Table of elastic constant C11 and density for crystals of three elements

This exercise uses 12 crystals of three elements. Their elastic constant C11 and density come from calculations with MACE-MPA-0 in MACE 0.3.16.

| crystal | C11 (GPa) | density (g/cm³) |
|---|---|---|
| ZnAl5O8 (F-43m) | 287.8 | 4.1 |
| MnFeSi4 (I422) | 260.6 | 4.9 |
| YSbO4 (I4_1/amd) | 189.7 | 5.0 |
| AlGaSe3 (R32) | 106.4 | 5.1 |
| Sn2SO3 (R-3m) | 105.6 | 5.1 |
| Sc3InN4 (Pm-3m) | 361.5 | 5.4 |
| V5Mn5Si6 (P31m) | 298.7 | 5.8 |
| Zr4AlC3 (P6_3/mmc) | 361.2 | 5.8 |
| TiInO3 (R3c) | 251.8 | 5.9 |
| ZnSnO3 (R32) | 246.6 | 6.5 |
| LiAg2Sn (Heusler) | 61.5 | 7.7 |
| Ti3NbCo8 (R3m) | 291.2 | 7.8 |

Of all the crystals, Sc3InN4 has the highest elastic constant C11. It is 361.5 GPa. At the other end stands LiAg2Sn, with 61.5 GPa. In this table, knowing the elastic constant C11 does not tell us much about the density.

Split the table in two. The 3 crystals that contain tin have a mean elastic constant C11 of 137.9 GPa. The rest have 267.7 GPa. The elastic constant C11 of ZnAl5O8 is 287.8 GPa, close to the 291.2 GPa of Ti3NbCo8. The density, however, is 4.1 g/cm³ for ZnAl5O8 and 7.8 g/cm³ for Ti3NbCo8.